### A table of electron affinity and band gap for films with (0001) faces

The 10 films with (0001) faces in the table were treated with HSE06@PBE in GPAW 26.7.0, and their electron affinity and band gap are given as calculated. Before these calculations, the geometries were relaxed with PBEsol.

| crystal | crystal structure | film | electron affinity (eV) | band gap (eV) |
|---|---|---|---|---|
| GeO2(0001) | P3_121 | 5.7 Å | 5.7 | 3.85 |
| In2S3(0001) | R-3c | 8.8 Å | 4.8 | 2.69 |
| Lu2S3(0001) | R-3c | 9.0 Å | 4.3 | 3.52 |
| Si15P2N18(0001) | – | 7 Å, P at the surface | 3.9 | 2.81 |
| SiSn(0001) | P6_3/mmc | 20.7 Å, H-capped | 3.8 | 0.95 |
| SiGe(0001) | P6_3/mmc | 19.3 Å, H-capped | 3.4 | 1.39 |
| Si(0001) | P6_3/mmc | 6.3 Å, H-capped | 3.3 | 1.85 |
| Al2O3(0001) | P3_121 | 8.3 Å | 3.1 | 5.28 |
| CO2(0001) | P3_221 | 7.7 Å | 3.0 | 7.59 |
| Bi2O3(0001) | R-3c | 6.9 Å | 1.7 | 3.24 |

Between the band gap and the electron affinity of these crystals there is no clear connection. No crystal in the table exceeds GeO2(0001) in electron affinity, at 5.7 eV, and none falls below Bi2O3(0001), at 1.7 eV.